### Calculated density of states near the Fermi level and volume per atom for crystals that contain mercury

This table covers 11 crystals that contain mercury. It gives their density of states near the Fermi level and volume per atom, calculated with r2SCAN. The program was GPAW. Unlike the other columns, the mean atomic mass follows from the formula.

| crystal | structure | DOS within 0.2 eV of the Fermi level (states/eV per atom) | mean atomic mass (u) | volume per atom (Å³) |
|---|---|---|---|---|
| KHg2 | Imma | 0.51 | 146.76 | 31.380 |
| Hg2PCl | P3m1 | 0.14 | 116.90 | 28.941 |
| Au2HgSnTe2S2 | Fmm2 | 0.08 | 129.07 | 28.690 |
| TlHg3 | Cu3Au type | 0.28 | 201.54 | 27.325 |
| HgSnTeS | P4/mmm | 0.22 | 119.74 | 26.703 |
| HgPbSeS | P4/mmm | 0.23 | 129.71 | 25.135 |
| YHg2 | P6/mmm | 0.60 | 163.36 | 24.021 |
| NiHg4 | Im-3m | 0.23 | 172.21 | 22.665 |
| Hg2Pt | P4/mmm | 0.33 | 198.75 | 22.522 |
| NaHgF2 | R-3m | 0.20 | 65.39 | 15.990 |
| Ca2HgH6 | I4/mmm | 0.05 | 31.87 | 11.429 |

- In most cases a higher density of states near the Fermi level goes with a higher mean atomic mass. This is a tendency, not a law.
- An exception: YHg2 has a higher density of states near the Fermi level than TlHg3 (0.60 states/eV per atom against 0.28 states/eV per atom). Its mean atomic mass is lower all the same (163.36 u against 201.54 u).
- KHg2 and NiHg4 form a further exception. With 0.51 states/eV per atom, KHg2 has a higher density of states near the Fermi level than NiHg4 with 0.23 states/eV per atom. But the mean atomic mass of KHg2 is lower: 146.76 u for KHg2, 172.21 u for NiHg4.
- The density of states near the Fermi level ranges from 0.05 states/eV per atom for Ca2HgH6 to 0.60 states/eV per atom for YHg2.